The table below lists outward shift of the neighbours, defect formation energy and maximum shift of a host atom for 14 point defects in crystals that contain tin. All values are calculated, using PET-OMat-S in UPET.

```
crystal	crystal structure	defect	mean outward shift of neighbours (Å)	defect formation energy (eV)	max. shift of a host atom (Å)
SiSn3S8	–	S vacancy (site 2 of 3), sheet, cell of 23 atoms	0.1	1.2	0.61
SnGeSiC	R3m	Sn vacancy, cell of 27 atoms	0.4	3.6	0.43
Si2Ge3SnN8	Pm	Sn-on-Si antisite (site 2 of 2), cell of 42 atoms	0.2	3.7	0.40
PtSnTeSe2S	–	Sn-on-Te antisite, sheet, cell of 36 atoms	0.1	0.8	0.29
SiSn5	P-3m1	Si-on-Sn antisite (site 2 of 5), cell of 36 atoms	-0.2	-0.2	0.21
Si5Sn3	P1	Si-on-Sn antisite (next to 2 Si and 2 Sn), cell of 32 atoms	-0.2	0.1	0.20
GeSnO4	Pmn2_1	Sn vacancy, cell of 23 atoms	0.1	10.8	0.18
Nb6SnPb	Pm-3	Pb-on-Nb antisite, cell of 32 atoms	0.1	1.4	0.14
Y4Sn3	I-43d	Sn-on-Y antisite, cell of 28 atoms	0.0	3.5	0.12
Au5Sn	R32	Au vacancy (next to 9 Au and 3 Sn), cell of 23 atoms	-0.1	0.2	0.10
Co3Sn2S2	R-3m	Co-on-Sn antisite (6-fold site), cell of 28 atoms	0.0	2.3	0.07
Ni2Cu3AgSn2	Pm	Ag-on-Sn antisite (site 1 of 2), cell of 32 atoms	0.0	0.6	0.06
MgCuSn	half-Heusler	Mg vacancy, cell of 23 atoms	0.0	1.5	0.04
Sn2SeS3	–	S-on-Se antisite, sheet, cell of 36 atoms	0.0	-0.1	0.03
```

There is a rough trend. A higher defect formation energy mostly comes with a larger outward shift of the neighbours. The Sn-on-Te antisite in PtSnTeSe2S and the Sn-on-Y antisite in Y4Sn3 are a counterexample. With 3.5 eV against 0.8 eV, the Sn-on-Y antisite in Y4Sn3 has the higher defect formation energy. But its outward shift of the neighbours is smaller: 0.0 Å, against 0.1 Å for the Sn-on-Te antisite in PtSnTeSe2S. I split the table. The 3 crystals that contain germanium average 6.0 eV in defect formation energy. The remaining ones average 1.0 eV.

All defects here are neutral, and the energies refer to exchange of atoms with the pure elements.